**Log entry: density and mean nearest-neighbour distance of crystals of space group Cmc2_1**

This entry collects density and mean nearest-neighbour distance of 11 crystals of space group Cmc2_1. We calculated everything with SevenNet-l3i5, using SevenNet. Mean atomic mass comes straight from the formula, not from the calculations.

| crystal | density (g/cm³) | mean nearest-neighbour distance (Å) | mean atomic mass (u) |
|---|---|---|---|
| PdBi | 11.9 | 2.8875 | 157.70 |
| ZrGeTe4 | 5.8 | 2.7692 | 112.38 |
| WP2 | 9.1 | 2.2801 | 81.93 |
| BaCa2As2 | 3.8 | 3.0239 | 73.47 |
| Bi2SiO5 | 7.5 | 1.9190 | 65.75 |
| Ag2GeS3 | 4.6 | 2.3350 | 64.09 |
| TaInO4 | 7.2 | 2.0027 | 59.96 |
| Zn2CdO3 | 5.8 | 2.0410 | 48.53 |
| CuGeO2 | 5.7 | 1.8990 | 42.04 |
| MgGeO2 | 4.3 | 1.9493 | 32.23 |
| SrMgF4 | 3.7 | 2.0751 | 31.32 |

There is a general tendency for a higher mean atomic mass to come with a larger mean nearest-neighbour distance. Bi2SiO5 and SrMgF4 don't fit this. The mean atomic mass of Bi2SiO5 is higher (65.75 u vs. 31.32 u), but its mean nearest-neighbour distance of 1.9190 Å is smaller than the 2.0751 Å of SrMgF4. Of all crystals in the table, BaCa2As2 has the largest mean nearest-neighbour distance (3.0239 Å) and CuGeO2 the smallest mean nearest-neighbour distance (1.8990 Å).